## Surface energy, mean nearest-neighbour distance and work function in films that contain iron, computed values

The table lists surface energy, mean nearest-neighbour distance and work function for 14 films that contain iron, all calculated at the r2SCAN level with VASP 6.6.1.

| crystal | crystal structure | film | surface energy (J/m²) | mean nearest-neighbour distance (Å) | work function (eV) |
|---|---|---|---|---|---|
| FePdTe2(10-10) | P-3m1 | 10.3 Å | 0.44 | 2.727 | 4.938 |
| Zr2Fe(101) | I4/mcm | 10.4 Å | 1.93 | 2.556 | 3.769 |
| GaFe(110) | CsCl type | 10.2 Å | 0.77 | 2.540 | 4.662 |
| TiFe(110) | CsCl type | 12.4 Å | 2.93 | 2.492 | 4.524 |
| TaFeSb(110) | half-Heusler | 10.4 Å | 2.23 | 2.484 | 4.142 |
| NbFeSb(110) | half-Heusler | 6.2 Å | 2.13 | 2.475 | 4.144 |
| FeCo3(111) | Cu3Au type | 8.0 Å | 2.49 | 2.468 | 5.163 |
| MnFe(110) | CsCl type | 5.9 Å | 2.13 | 2.464 | 4.479 |
| Al3Fe2(001) | I4/mmm | 7.1 Å | 1.29 | 2.405 | 3.281 |
| FeSi(001) | P2_13 | 4.4 Å | 1.97 | 2.320 | 4.342 |
| FeSi2(110) | fluorite | 7.6 Å | 1.65 | 2.310 | 4.835 |
| FeS2(100) | Pnnm | 4.4 Å | 2.06 | 2.119 | 4.751 |
| LiFeO2(001) | I4_1/amd | 6.1 Å | 0.95 | 2.011 | 4.503 |
| FeB2(100) | Pnma | 9.6 Å | 2.82 | 1.798 | 5.219 |

The surface energy ranges from 0.44 J/m² for FePdTe2(10-10) to 2.93 J/m² for TiFe(110). Here the surface energy gives no useful hint about the mean nearest-neighbour distance.